### Calculated density of states near the Fermi level and maximum shift of a host atom of point defects in crystals that contain calcium

This table covers 8 point defects in crystals that contain calcium. The density of states near the Fermi level and maximum shift of a host atom shown for each were calculated with PBEsol, with VASP as the code.

| crystal | crystal structure | defect | DOS within 0.4 eV of the Fermi level (states/eV per atom) | max. shift of a host atom (Å) |
|---|---|---|---|---|
| CaCuP | P6_3/mmc | P interstitial, cell of 25 atoms | 0.27 | 1.054 |
| CaSi2 | R-3m | Si vacancy (site 1 of 2), cell of 23 atoms | 0.26 | 0.465 |
| Sr2CaTa3O9 | P4/mmm | Ta vacancy (site 1 of 2), cell of 29 atoms | 0.07 | 0.377 |
| CaCu5 | P6/mmm | Cu-on-Ca antisite, cell of 36 atoms | 0.38 | 0.309 |
| CaNi4Si2Pb | P-6m2 | Si-on-Pb antisite, cell of 32 atoms | 0.60 | 0.238 |
| CaSi | Cmcm | N interstitial, cell of 33 atoms | 0.36 | 0.230 |
| CaFe2AsP | I4mm | P vacancy, cell of 24 atoms | 0.69 | 0.160 |
| CaAg | Cmcm | Ag vacancy, cell of 23 atoms | 0.57 | 0.052 |

Looking at the density of states near the Fermi level, the P vacancy in CaFe2AsP comes out on top with 0.69 states/eV per atom, and the Ta vacancy in Sr2CaTa3O9 comes last with 0.07 states/eV per atom. Broadly speaking, the crystals whose density of states near the Fermi level is higher are the ones whose maximum shift of a host atom is smaller. For the P interstitial in CaCuP against the Ta vacancy in Sr2CaTa3O9 it works the other way: the higher density of states near the Fermi level belongs to the P interstitial in CaCuP (0.27 states/eV per atom against 0.07 states/eV per atom), but the maximum shift of a host atom of the P interstitial in CaCuP is larger (1.054 Å against 0.377 Å).